# Values of volumes per atom in crystals that contain lead

Calculations with PET-MAD-S 1.6, run in UPET, provide the volumes per atom of the 19 crystals that contain lead below. The calculations do not produce the mean atomic mass. The formula alone determines it.

```
crystal       structure  mean atomic mass (u)  volume per atom (Å³)
LaIrPb3            I4mm                   191                 27.90
SnPb3             I-42d                   185                 31.41
YPb3         Cu3Au type                   178                 28.79
SnPb4Te5           R-3m                   159                 34.65
TlPbI3             Cmcm                   158                 42.22
CdPb4Se5          I-4m2                   134                 37.14
CaPbTe2          P4/mmm                   126                 33.76
Ge5Pb3               Cm                   123                 29.82
Ca3La3Pb2          R-3m                   119                 32.72
ZnPbSe2             R3m                   108                 29.94
MgSnPb4S6          P2/m                    97                 24.95
LuPb2AsO6        P4/mmm                    76                 13.35
MgCdSn2PbS5        Amm2                    74                 23.22
Cs4SnPbCl12      P4/mmm                    71                 32.18
SnPbF4           P4/mmm                    67                 16.85
PbF3              Fm-3m                    66                 23.07
CaZr2PbS6          Pmm2                    62                 25.99
PbTiO3           P2_1/m                    61                 15.32
CaTi2PbO6        P4/mmm                    44                 11.77
```

Of all entries, TlPbI3 has the largest volume per atom (42.22 Å³) and CaTi2PbO6 the smallest volume per atom (11.77 Å³). In most pairs of crystals, the one with the higher mean atomic mass also has the larger volume per atom. LaIrPb3 runs against this trend. Its mean atomic mass is higher than that of CaPbTe2 (191 u against 126 u), yet its volume per atom is smaller (27.90 Å³ against 33.76 Å³).